The following table contains maximum atomic spin moment and Fermi velocity for 17 crystals of space group R-3m. The values were calculated with VASP 6.6.1 at the LAK level. The crystal structures were relaxed beforehand with PBEsol.

```
crystal  max. spin moment of an atom (μB)  mean Fermi velocity (×10⁵ m/s)
Mn2NF                               3.441                           2.254
NaTiSe2                             0.850                           2.445
Fe2CoNi                             2.860                           3.461
NiPd                                0.928                           3.492
CoNi                                1.933                           3.968
FeNi3                               2.865                           3.993
FeNi                                2.844                           4.073
Co3Rh                               2.034                           4.124
MnFe3                               3.136                           4.211
FePd                                3.178                           4.390
Co3Ru                               1.989                           4.487
NbCrN2                              2.515                           4.511
MnMo                                3.027                           4.519
Co3Ir                               2.050                           4.534
AlCo                                1.562                           4.718
FeCu                                2.900                           4.970
TaCrN2                              2.395                           5.018
```

Among the crystals listed, TaCrN2 has the highest Fermi velocity, at 5.018 ×10⁵ m/s, and Mn2NF the lowest, at 2.254 ×10⁵ m/s. The values in the table give no indication of a clear link between the maximum atomic spin moment and the Fermi velocity. Although Fe2CoNi and FeCu have almost equal maximum atomic spin moments, 2.860 μB and 2.900 μB, their Fermi velocities are clearly different, at 3.461 ×10⁵ m/s and 4.970 ×10⁵ m/s.